Calculated minimum direct gap, volume per atom and density of crystals that contain aluminium

Listed are 17 crystals that contain aluminium with their minimum direct gap, volume per atom and density, all computed at the r2SCAN level in VASP.

\begin{tabular}{lrrrr}
\hline
crystal & structure & minimum direct gap (eV) & volume per atom (Å³) & density (g/cm³) \\
\hline
AlIn3O6 & R-3 & 2.371 & 11.712 & 6.627 \\
KHf2AlO6 & P4/mmm & 1.016 & 13.074 & 6.593 \\
Sc2AlGa3N6 & P2/m & 1.923 & 9.982 & 5.685 \\
AlGaO3 & R32 & 5.058 & 9.095 & 5.284 \\
AlInCdTe4 & I-4 & 1.810 & 34.446 & 5.266 \\
Y3Sc2AlN6 & Cm & 0.949 & 12.693 & 5.098 \\
Al2Ga3Sb4As & Imm2 & 0.653 & 27.801 & 4.928 \\
AlGaO3 & Cm & 4.112 & 9.968 & 4.821 \\
Al3Ga2Sb4As & Imm2 & 0.855 & 27.867 & 4.662 \\
Al2BSb3 & I-4m2 & 0.309 & 25.615 & 4.646 \\
Al2InSbAs2 & Imm2 & 0.889 & 26.662 & 4.571 \\
YSc3Al2N6 & Pmm2 & 0.896 & 11.057 & 4.527 \\
NbAlO4 & I-4m2 & 2.253 & 11.405 & 4.462 \\
Al3Ru & P4\_2/mnm & 0.958 & 17.241 & 4.383 \\
LaSc5Al2O12 & Cm & 4.486 & 11.720 & 4.319 \\
Sc4AlN5 & R-3m & 1.717 & 10.822 & 4.248 \\
LiAlC & half-Heusler & 3.850 & 9.785 & 2.598 \\
\hline
\end{tabular}

The largest volume per atom belongs to AlInCdTe4 (34.446 Å³), the smallest volume per atom to AlGaO3 (R32) (9.095 Å³). As a rule, the volume per atom is smaller where the minimum direct gap is larger. Against this, AlInCdTe4 has a larger minimum direct gap than YSc3Al2N6 (1.810 eV against 0.896 eV) but a larger volume per atom (34.446 Å³ against 11.057 Å³). Al2InSbAs2 and YSc3Al2N6 have nearly the same minimum direct gap (0.889 eV and 0.896 eV) but clearly different volume per atom (26.662 Å³ and 11.057 Å³).